We ran PBEsol calculations in GPAW for 12 lithium interstitials and report their maximum gap near the Fermi level and defect formation energy in the following table.

| crystal | crystal structure | defect | max. gap near the Fermi level (eV) | defect formation energy (eV) |
|---|---|---|---|---|
| SiGe3 | R-3m | Li interstitial, cell of 33 atoms | 0.22 | 0.163 |
| Si7Ge | Amm2 | Li interstitial, cell of 33 atoms | 0.37 | 0.104 |
| SiGe2 | Imma | Li interstitial, cell of 31 atoms | 0.32 | 0.152 |
| ZnS | wurtzite | Li interstitial, cell of 37 atoms | 2.13 | 1.105 |
| AlGa4As5 | I-4 | Li interstitial, cell of 31 atoms | 0.70 | 0.290 |
| Al3Ga5As8 | Cm | Li interstitial, cell of 33 atoms | 0.78 | 0.105 |
| Li2BrCl | P3m1 | Li interstitial, cell of 37 atoms | 4.88 | 1.707 |
| Si3Ge7 | R3m | Li interstitial, cell of 31 atoms | 0.40 | 0.229 |
| Al3As2P | P3m1 | Li interstitial, cell of 25 atoms | 1.18 | 0.280 |
| Sn2SeS3 | Imm2 | Li interstitial, cell of 25 atoms | 0.27 | -1.839 |
| LiCl | Immm | Li interstitial, +1.6% biaxial strain in the (110) plane, cell of 33 atoms | 5.15 | 6.603 |
| Na2BrCl | P4/mmm | Li interstitial, cell of 33 atoms | 4.38 | 1.446 |

Of all entries, the Li interstitial in LiCl has the highest defect formation energy (6.603 eV), while the Li interstitial in Sn2SeS3 has the lowest (-1.839 eV). The maximum gap near the Fermi level and the defect formation energy broadly follow each other in this table: where one is larger, the other is mostly higher.

Against the tendency, the defect formation energy of the Li interstitial in Si7Ge is lower than that of the Li interstitial in SiGe3 (0.104 eV against 0.163 eV), even though the Li interstitial in Si7Ge has the larger maximum gap near the Fermi level (0.37 eV against 0.22 eV). The 3 crystals that contain chlorine have a mean defect formation energy of 3.252 eV, the others one of 0.065 eV. Only neutral defects are considered, and any atom added or removed is exchanged with its pure element.